**Mean nearest-neighbour distance and surface energy of films with (001) faces that contain tellurium**

Calculated values (PBEsol, GPAW 26.7.0) of the mean nearest-neighbour distance and surface energy are listed for 13 films with (001) faces that contain tellurium.

```
crystal         crystal structure    film  mean nearest-neighbour distance (Å)  surface energy (J/m²)
LaTe(001)               rock salt   6.4 Å                               3.1871                   0.42
KNaTe(001)                   Pnma  18.5 Å                               3.1843                   0.30
MnTe2(001)                   Pa-3   6.3 Å                               2.5686                   0.50
CoCuTe4(001)               P2_1/c  12.7 Å                               2.5219                   0.53
Ag2Te(001)                 P2_1/c  15.2 Å                               2.7669                   0.50
PbTe(001)               rock salt   6.4 Å                               2.9859                   0.19
Te11Se(001)                    C2   5.9 Å                               2.9202                   0.29
TeO2(001)                P4_32_12   5.6 Å                               1.8908                   0.97
RbHfAgTe3(001)             P2_1/m  10.0 Å                               2.9065                   0.28
SnTe(001)               rock salt  12.5 Å                               2.9596                   0.23
GeTe(001)               rock salt   8.5 Å                               2.7669                   0.31
SnTe2(001)                   Pa-3   3.7 Å                               2.7981                   0.30
RhTe2(001)                   Pa-3  12.9 Å                               2.6065                   0.58
```

Crystals with a larger mean nearest-neighbour distance mostly have a lower surface energy. Counterexample: LaTe(001) and RbHfAgTe3(001). Mean nearest-neighbour distance: 3.1871 Å and 2.9065 Å. Surface energy: 0.42 J/m² and 0.28 J/m². So LaTe(001) has the larger mean nearest-neighbour distance and yet the higher surface energy.